Calculated ionisation energy, band gap and electron affinity of films with (110) faces

The values in this table are calculated ionisation energy, band gap and electron affinity for 6 films with (110) faces, obtained with PW91 as implemented in PySCF. Geometries were taken from a prior relaxation with PBE.

```json
[
  {"crystal": "Rb2BrCl(110)", "crystal structure": "P4/mmm", "film": "11.6 Å", "ionisation energy (eV)": 5.4, "band gap (eV)": 3.79, "electron affinity (eV)": 1.6},
  {"crystal": "SnPbTe2(110)", "crystal structure": "P4/mmm", "film": "13.0 Å", "ionisation energy (eV)": 4.4, "band gap (eV)": 0.76, "electron affinity (eV)": 3.6},
  {"crystal": "CdTe(110)", "crystal structure": "zinc blende", "film": "14.0 Å", "ionisation energy (eV)": 5.3, "band gap (eV)": 1.22, "electron affinity (eV)": 4.1},
  {"crystal": "AlSb(110)", "crystal structure": "zinc blende", "film": "19.8 Å", "ionisation energy (eV)": 4.8, "band gap (eV)": 0.70, "electron affinity (eV)": 4.1},
  {"crystal": "InCuSe2(110)", "crystal structure": "I-42d", "film": "6.2 Å", "ionisation energy (eV)": 5.2, "band gap (eV)": 0.87, "electron affinity (eV)": 4.3},
  {"crystal": "SnSe2(110)", "crystal structure": "I-42d", "film": "13.4 Å", "ionisation energy (eV)": 6.2, "band gap (eV)": 1.16, "electron affinity (eV)": 5.0}
]
```

A larger band gap is, as a rule, accompanied by a higher ionisation energy. Compare Rb2BrCl(110) and SnSe2(110): the band gap is 3.79 eV for Rb2BrCl(110) and 1.16 eV for SnSe2(110), while the ionisation energy is 5.4 eV and 6.2 eV. So the crystal with the larger band gap here has the lower ionisation energy. SnSe2(110) has the highest ionisation energy, 6.2 eV, while SnPbTe2(110) has the lowest, 4.4 eV.